## Defect formation energy, maximum shift of a host atom and outward shift of the neighbours of point defects in crystals that contain zirconium

Calculations with MACE-MPA-0+D3(BJ) in MACE 0.3.16 yielded the defect formation energy, maximum shift of a host atom and outward shift of the neighbours of 11 point defects in crystals that contain zirconium, which are listed below.

```json
[
  {"crystal": "ZrTiO4", "crystal structure": "I-4m2", "defect": "Ti-on-Zr antisite, +1.6% biaxial strain in the (001) plane, cell of 30 atoms", "defect formation energy (eV)": 0.94, "max. shift of a host atom (Å)": 0.13, "mean outward shift of neighbours (Å)": -0.1},
  {"crystal": "ZrHfSe3S", "crystal structure": "P3m1", "defect": "Se-on-S antisite, cell of 24 atoms", "defect formation energy (eV)": 0.40, "max. shift of a host atom (Å)": 0.02, "mean outward shift of neighbours (Å)": 0.0},
  {"crystal": "ZrHf3Se3S5", "crystal structure": "Cm", "defect": "Hf vacancy (next to 4 S and 2 Se), cell of 23 atoms", "defect formation energy (eV)": 6.70, "max. shift of a host atom (Å)": 0.90, "mean outward shift of neighbours (Å)": 0.0},
  {"crystal": "ZrHfSiGeO8", "crystal structure": "I-4", "defect": "Zr-on-Hf antisite, cell of 48 atoms", "defect formation energy (eV)": 0.52, "max. shift of a host atom (Å)": 0.02, "mean outward shift of neighbours (Å)": 0.0},
  {"crystal": "ZrHf3O8", "crystal structure": "Amm2", "defect": "Zr-on-Hf antisite (site 2 of 2), cell of 24 atoms", "defect formation energy (eV)": 0.64, "max. shift of a host atom (Å)": 0.03, "mean outward shift of neighbours (Å)": 0.0},
  {"crystal": "ZrHfTi2S8", "crystal structure": "P2/m", "defect": "Hf-on-Ti antisite (site 1 of 2), cell of 24 atoms", "defect formation energy (eV)": -0.88, "max. shift of a host atom (Å)": 0.08, "mean outward shift of neighbours (Å)": 0.1},
  {"crystal": "Zr2HfTiO8", "crystal structure": "Pm", "defect": "O vacancy (site 5 of 8), cell of 23 atoms", "defect formation energy (eV)": 4.56, "max. shift of a host atom (Å)": 0.25, "mean outward shift of neighbours (Å)": 0.1},
  {"crystal": "ZrHfTi2O8", "crystal structure": "P2", "defect": "O vacancy (site 1 of 4), cell of 23 atoms", "defect formation energy (eV)": 5.65, "max. shift of a host atom (Å)": 0.24, "mean outward shift of neighbours (Å)": 0.1},
  {"crystal": "ZrHfPb2O6", "crystal structure": "R3m", "defect": "Pb vacancy (site 2 of 2), cell of 29 atoms", "defect formation energy (eV)": 3.99, "max. shift of a host atom (Å)": 0.18, "mean outward shift of neighbours (Å)": 0.2},
  {"crystal": "ZrHfO4", "crystal structure": "Pban", "defect": "Zr vacancy, cell of 23 atoms", "defect formation energy (eV)": 16.06, "max. shift of a host atom (Å)": 0.31, "mean outward shift of neighbours (Å)": 0.3},
  {"crystal": "ZrTi3O8", "crystal structure": "Cmmm", "defect": "O vacancy (site 2 of 3), cell of 23 atoms", "defect formation energy (eV)": 4.63, "max. shift of a host atom (Å)": 0.38, "mean outward shift of neighbours (Å)": 0.3}
]
```

In general, a larger maximum shift of a host atom is accompanied by a higher defect formation energy. Not all crystals follow this pattern. The maximum shift of a host atom is larger for the Hf-on-Ti antisite in ZrHfTi2S8 (0.08 Å) than for the Zr-on-Hf antisite in ZrHfSiGeO8 (0.02 Å), whereas the defect formation energy of the Hf-on-Ti antisite in ZrHfTi2S8 (-0.88 eV) is lower than that of the Zr-on-Hf antisite in ZrHfSiGeO8 (0.52 eV). Of all entries, the Zr vacancy in ZrHfO4 shows the highest defect formation energy, 16.06 eV, and the Hf-on-Ti antisite in ZrHfTi2S8 the lowest, -0.88 eV.

Each defect is taken to be neutral, and the energies refer to atoms added or removed by exchange with the pure elements.